The table that follows reports the electron affinity, minimum direct gap and ionisation energy of 7 films that contain lead, each calculated with rev-vdW-DF2 in VASP. All structures had previously been relaxed with PBEsol, a different method from the one used for the properties.

| crystal | crystal structure | film | electron affinity (eV) | minimum direct gap (eV) | ionisation energy (eV) |
|---|---|---|---|---|---|
| WPbO4(001) | I4_1/a | 11.9 Å | 4.3 | 3.090 | 7.305 |
| MgPbO3(11-20) | R3c | 10.8 Å | 6.3 | 0.861 | 7.174 |
| Pb2SeS(11-20) | R-3m | 4.3 Å | 3.4 | 1.743 | 4.943 |
| PbTe(001) | rock salt | 19.3 Å | 3.8 | 0.942 | 4.761 |
| SnPbSeS(11-20) | R3m | 8.4 Å | 3.8 | 1.005 | 4.648 |
| Pb2TeS(110) | P4/mmm | 12.6 Å | 4.1 | 0.523 | 4.622 |
| Ge2SnPb(100) | Pmn2_1 | 4.4 Å | 4.3 | 0.234 | 4.548 |

The ionisation energy and the minimum direct gap largely move together, so a higher ionisation energy mostly comes with a larger minimum direct gap. Compare MgPbO3(11-20) with SnPbSeS(11-20). The ionisation energy is higher for MgPbO3(11-20) (7.174 eV against 4.648 eV), but the minimum direct gap of MgPbO3(11-20) is smaller (0.861 eV against 1.005 eV).